# The lattice parameter b, density and lattice parameter a of crystals of space group Pmc2_1 that contain phosphorus

For 6 crystals of space group Pmc2_1 that contain phosphorus, the lattice parameter b, density and lattice parameter a come from calculations with GFN1-xTB in tblite 0.8.0. The table collects them. The mean atomic mass column is not computed. It is fixed by the chemical formula.

```
crystal  b (Å)  density (g/cm³)   a (Å)  mean atomic mass (u)
Al2AsP    6.78             3.09  3.9239                  40.0
GaAlP2    6.83             3.00  3.9511                  39.7
AlGaAsP   6.85             3.79  3.9720                  50.7
Ga2AsP    6.95             4.39  4.0247                  61.3
AlInP2    6.98             3.56  4.0598                  50.9
GaInP2    7.06             4.25  4.0562                  61.6
```

Crystals with a larger lattice parameter a mostly have a larger lattice parameter b as well. AlInP2 and GaInP2 break the tendency. With 4.0598 Å, AlInP2 has a larger lattice parameter a than GaInP2, which has 4.0562 Å. Yet the lattice parameter b of AlInP2, 6.98 Å, is smaller than that of GaInP2, 7.06 Å. The mean lattice parameter a is 3.9735 Å for the 3 crystals that contain arsenic, and 4.0224 Å for the others.